In this exercise we examine 9 crystals of two elements. The table reports their density, volume per atom and density of states near the Fermi level, each calculated with optB88-vdW as implemented in SIESTA.

```
crystal   structure  density (g/cm³)  volume per atom (Å³)  DOS within 0.2 eV of the Fermi level (states/eV per atom)
YAs       rock salt              5.5                24.672                                                       0.10
Ta2C      CdI2 type             14.8                13.974                                                       0.24
ZrSi           Cmmm              5.3                18.602                                                       0.47
BaN2           C2/c              5.0                18.479                                                       0.51
Nb2Mo3         R-3m              9.4                16.681                                                       0.60
KS        NiAs type              2.1                28.476                                                       1.19
LaCd      CsCl type              7.0                29.663                                                       1.26
CrPt3    Cu3Au type             17.6                15.059                                                       1.32
NiMo      CsCl type              9.6                13.413                                                       1.58
```

A general tendency may be observed here: the higher the density, the smaller, as a rule, the volume per atom. The tendency does not hold in every case. Compare LaCd and BaN2: the former has the higher density (7.0 g/cm³ against 5.0 g/cm³), but its volume per atom is larger (29.663 Å³ against 18.479 Å³). LaCd is the denser of the two, although it has the larger volume per atom. The reason is that its atoms are heavier on average, 125.66 u against 55.11 u for BaN2. Since density is the mean atomic mass divided by the volume per atom, this accounts fully for the difference. A further exception should be recorded. Of CrPt3 and NiMo, it is CrPt3 that has the higher density (17.6 g/cm³, compared with 9.6 g/cm³ for NiMo). Nevertheless, its volume per atom is larger, with 15.059 Å³ for CrPt3 and 13.413 Å³ for NiMo. The higher density of CrPt3 compared with NiMo, despite its larger volume per atom, is explained entirely by the masses of the atoms. For CrPt3 the mean atomic mass is 159.31 u, and for NiMo it is 77.32 u.